# How aluminium-doped crystals that contain germanium compare in density of states near the Fermi level and substitution energy

The table below lists the density of states near the Fermi level and substitution energy of 6 aluminium-doped crystals that contain germanium, all calculated with PBEsol in CP2K.

```
crystal	crystal structure	defect	DOS within 0.4 eV of the Fermi level (states/eV per atom)	substitution energy (eV)
ZrTiSi2Ge2	C2	Al-doped, cell of 36 atoms	0.4	0.396
PdGe	Pnma	Al-doped, cell of 32 atoms	0.3	-0.668
PdPt3Si2Ge2	Pm	Al-doped, cell of 32 atoms	0.3	-0.646
Ge	Ia-3	Al-doped, cell of 32 atoms	0.2	0.075
WSiGe	P4/mmm	Al-doped, cell of 24 atoms	0.2	-0.535
SiGe2Sn	R3m	Al-doped, cell of 28 atoms	0.1	-0.118
```

The highest density of states near the Fermi level in the table belongs to Al-doped ZrTiSi2Ge2, at 0.4 states/eV per atom, and the lowest density of states near the Fermi level to Al-doped SiGe2Sn, at 0.1 states/eV per atom. There is no obvious trend linking density of states near the Fermi level to substitution energy among these crystals.